## Crystals of space group Cmm2: Fermi velocity and density

We collect here the Fermi velocity and density of 8 crystals of space group Cmm2. PBEsol calculations in Quantum ESPRESSO provide every value.

```
crystal	mean Fermi velocity (×10⁵ m/s)	density (g/cm³)
TiTaW2	3.64	15.3
NbW2Mo	7.29	14.4
TaAgW2	4.92	16.7
TaNbMo2	6.16	11.8
TaW2Mo	7.39	16.8
TaNbW2	5.93	16.2
TiTaMo2	3.79	10.9
TaWMo2	7.09	14.5
```

We find no clear connection between the density and the Fermi velocity among these crystals. The density ranges from 10.9 g/cm³ for TiTaMo2 to 16.8 g/cm³ for TaW2Mo.